## Crystals of space group C2/m and their calculated maximum atomic spin moment and mean nearest-neighbour distance

Using VASP with PBE, the maximum atomic spin moment and mean nearest-neighbour distance were calculated for 19 crystals of space group C2/m, and the results are collected below. The mean atomic mass column follows from the formulas and is not an outcome of the calculations.

| crystal | max. spin moment of an atom (μB) | mean nearest-neighbour distance (Å) | mean atomic mass (u) |
|---|---|---|---|
| Mn3CrTe4 | 3.943 | 2.83 | 91 |
| Hf4CoCu | 0.818 | 2.78 | 139 |
| FePt3 | 3.120 | 2.72 | 160 |
| MnPbS2 | 4.261 | 2.71 | 82 |
| Mn2TeS | 4.063 | 2.63 | 67 |
| Mn2SeS | 4.146 | 2.59 | 55 |
| TaMnSi4 | 0.837 | 2.55 | 58 |
| Ni3Pd2 | 0.769 | 2.55 | 78 |
| Co3Bi2Te2 | 0.608 | 2.52 | 121 |
| MnCoNi6 | 3.269 | 2.48 | 58 |
| Zr2HfVS8 | 1.006 | 2.47 | 56 |
| TaVSe5 | 0.995 | 2.38 | 90 |
| Ba2SrCdFe2O6 | 3.030 | 2.16 | 57 |
| CrW3Mo2N6 | 1.996 | 2.14 | 73 |
| FeNiO2 | 3.386 | 2.08 | 37 |
| LiCrO2 | 2.675 | 2.03 | 23 |
| TaMnO4 | 3.619 | 1.89 | 50 |
| Ta2Cu2O7 | 0.576 | 1.86 | 55 |
| V2NiSnO8 | 1.538 | 1.77 | 34 |

The mean nearest-neighbour distance ranges from 1.77 Å for V2NiSnO8 to 2.83 Å for Mn3CrTe4. Mean nearest-neighbour distance and mean atomic mass broadly go together in this set, with a larger mean nearest-neighbour distance usually matched by a higher mean atomic mass.

The tendency does not hold for Mn2SeS compared with CrW3Mo2N6. Although the mean nearest-neighbour distance of Mn2SeS is larger, 2.59 Å as opposed to 2.14 Å, its mean atomic mass of 55 u is lower than the 73 u of CrW3Mo2N6. Although their mean nearest-neighbour distance is almost equal, at 2.72 Å for FePt3 and 2.71 Å for MnPbS2, the two differ markedly in mean atomic mass: 160 u against 82 u.